## Longitudinal speed of sound, shear modulus and Debye temperature of crystals of two elements

The following values of the longitudinal speed of sound, shear modulus and Debye temperature refer to 10 crystals of two elements and were obtained from rev-vdW-DF2 calculations performed with VASP.

| crystal | longitudinal speed of sound (km/s) | shear modulus (GPa) | elastic Debye temperature (K) |
|---|---|---|---|
| TlI (CsCl type) | 2.1 | 9.70 | 114.05 |
| CdSe (wurtzite) | 3.5 | 13.27 | 170.25 |
| SiSe2 (I-42d) | 3.4 | 16.48 | 226.50 |
| SnS (Pnma) | 3.4 | 20.74 | 229.15 |
| Pd3Pt (Cu3Au type) | 4.4 | 50.95 | 258.05 |
| As3P (R-3m) | 4.3 | 33.89 | 308.89 |
| TiS2 (Pa-3) | 6.8 | 38.62 | 426.35 |
| AlNi (CsCl type) | 6.6 | 73.08 | 509.85 |
| AlN (wurtzite) | 10.6 | 122.60 | 928.36 |
| BP (wurtzite) | 11.3 | 162.83 | 1064.98 |

Of all entries, the shear modulus is highest for BP and lowest for TlI, the values being 162.83 GPa and 9.70 GPa respectively. Taken as a whole, the data suggest that a higher Debye temperature is usually accompanied by a higher shear modulus. As3P and Pd3Pt illustrate that the relation is not strict: As3P has the higher Debye temperature of the two (308.89 K against 258.05 K), yet the lower shear modulus (33.89 GPa against 50.95 GPa).